This table covers 11 films with (001) faces that contain platinum. Their surface energy and mean nearest-neighbour distance were calculated in LAMMPS 22 Jul 2025 at the EAM level.

```
crystal        crystal structure    film  surface energy (J/m²)  mean nearest-neighbour distance (Å)
AuPt3(001)                  C2/c   4.6 Å                  1.053                                2.704
Ag2Pt3(001)                 C2/m  13.5 Å                  1.482                                2.721
Pt(001)                      fcc  15.7 Å                  1.651                                2.725
Al2Cu2Pt(001)               C2/m   8.9 Å                  1.694                                2.581
Pd3Pt2(001)                 Immm  20.9 Å                  1.759                                2.708
Pd2Pt3(001)                 C2/m   8.7 Å                  2.033                                2.706
Co3Ni2Pt(001)           I4_1/amd  21.0 Å                  2.038                                2.505
Pt2Mo(001)                  Immm   8.3 Å                  2.266                                2.667
Fe2CoPt(001)                Cmcm   8.1 Å                  2.280                                2.439
CoNiPt(001)                 P2/m  12.8 Å                  2.563                                2.512
Ni3CuPt2(001)               P2/m  18.7 Å                  2.569                                2.519
```

Across the table, surface energy and mean nearest-neighbour distance mostly move in opposite directions, a higher surface energy usually meaning a smaller mean nearest-neighbour distance. Pt(001) runs against this trend: its surface energy is higher than that of AuPt3(001) (1.651 J/m² against 1.053 J/m²), yet its mean nearest-neighbour distance, at 2.725 Å, is larger than the 2.704 Å of AuPt3(001). Pd2Pt3(001) is another exception: its surface energy of 2.033 J/m² is higher than the 1.694 J/m² of Al2Cu2Pt(001), yet its mean nearest-neighbour distance of 2.706 Å is larger than the 2.581 Å of Al2Cu2Pt(001).